### Calculated ionisation energy and band gap of films with (001) faces that contain silicon

We calculated the ionisation energy and band gap of 10 films with (001) faces that contain silicon with HSE06@PBE, using GPAW 26.7.0. The results are collected in the table. The crystal structures had been relaxed with PBEsol before these calculations.

```
crystal         crystal structure                    film  ionisation energy (eV)  band gap (eV)
Si(001)                   diamond        16.3 Å, H-capped                     5.2            1.5
SiGe(001)                    C2/m        13.4 Å, H-capped                     5.1            1.6
BaSiN2(001)                  Cmce                   7.6 Å                     3.9            2.8
Si5Se2O8(001)                   –  9 Å, Se at the surface                     7.2            3.5
SiGeN2O(001)                 P2_1                  19.2 Å                     7.5            4.3
MgSiO3(001)                  C2/c                   4.9 Å                     7.1            5.1
Hf3Si2O10(001)                  –  8 Å, Si at the surface                     8.6            5.3
Al2Si2O7(001)                C2/c                   4.4 Å                     7.7            5.6
SiO2(001)                P4_12_12                  15.8 Å                     9.5            5.7
Al2SiO5(001)                 Cmcm                  13.6 Å                     9.2            6.9
```

On the whole, a higher ionisation energy goes together with a larger band gap in this table. The tendency does not hold for Si(001) and BaSiN2(001). With 5.2 eV against 3.9 eV, Si(001) has the higher ionisation energy, but with 1.5 eV against 2.8 eV, its band gap is smaller. Of the crystals in the table, Al2SiO5(001) has the largest band gap (6.9 eV) and Si(001) the smallest (1.5 eV).